We consider 9 crystals of space group C2/m that contain oxygen. Their density and minimum direct gap were calculated with CP2K at the PBE+D3(BJ) level and are listed below.

| crystal | density (g/cm³) | minimum direct gap (eV) |
|---|---|---|
| Mg5Sn2O7 | 4.47 | 1.463 |
| In2Ge2O7 | 5.48 | 1.697 |
| Mg2P2O7 | 3.07 | 5.492 |
| Li2CdGeO4 | 5.26 | 2.062 |
| Ga2O3 | 5.71 | 1.991 |
| Zn2Sn3O8 | 6.11 | 1.166 |
| Mg2As2O7 | 3.84 | 2.909 |
| BaCa3O4 | 4.19 | 3.078 |
| Al2O3 | 3.58 | 4.942 |

The minimum direct gap ranges from 1.166 eV for Zn2Sn3O8 to 5.492 eV for Mg2P2O7. A tendency can be seen in the table: a larger minimum direct gap mostly comes with a lower density. Ga2O3 and Mg5Sn2O7 form an exception: with minimum direct gap values of 1.991 eV and 1.463 eV, the density of Ga2O3 (5.71 g/cm³) is higher than that of Mg5Sn2O7 (4.47 g/cm³).